The table below lists the lattice parameter c, volume per atom and formation energy of 7 crystals of space group R-3 that contain nitrogen, calculated with SevenNet-0 in SevenNet 0.13.0.

```
crystal,c (Å),volume per atom (Å³),formation energy (eV/atom)
Li16Ta2N8O,25.5423,9.835,-0.950
Li16Nb2N8O,25.5697,9.876,-0.895
Li16Sb2N8O,25.6609,9.997,-0.600
CsAuC2N2,27.2220,31.471,-0.182
KAuC2N2,26.2786,24.304,-0.176
RbAuC2N2,26.4800,27.591,-0.171
NaAuC2N2,25.6431,18.610,-0.112
```

In most cases, the crystals with the larger volume per atom also showed the larger lattice parameter c. The trend did not hold for NaAuC2N2 and Li16Sb2N8O: NaAuC2N2 had the larger volume per atom (18.610 Å³, against 9.997 Å³ for Li16Sb2N8O), but its lattice parameter c, 25.6431 Å, was smaller than that of Li16Sb2N8O, 25.6609 Å.

Replacing one element by heavier members of its group gave the series NaAuC2N2 25.6431 Å, KAuC2N2 26.2786 Å, RbAuC2N2 26.4800 Å, CsAuC2N2 27.2220 Å. The lattice parameter c increased at each step. The lattice parameter c ranged from 25.5423 Å for Li16Ta2N8O to 27.2220 Å for CsAuC2N2. Taking only the 3 crystals that contain oxygen gave a mean lattice parameter c of 25.5910 Å. The other crystals averaged 26.4059 Å.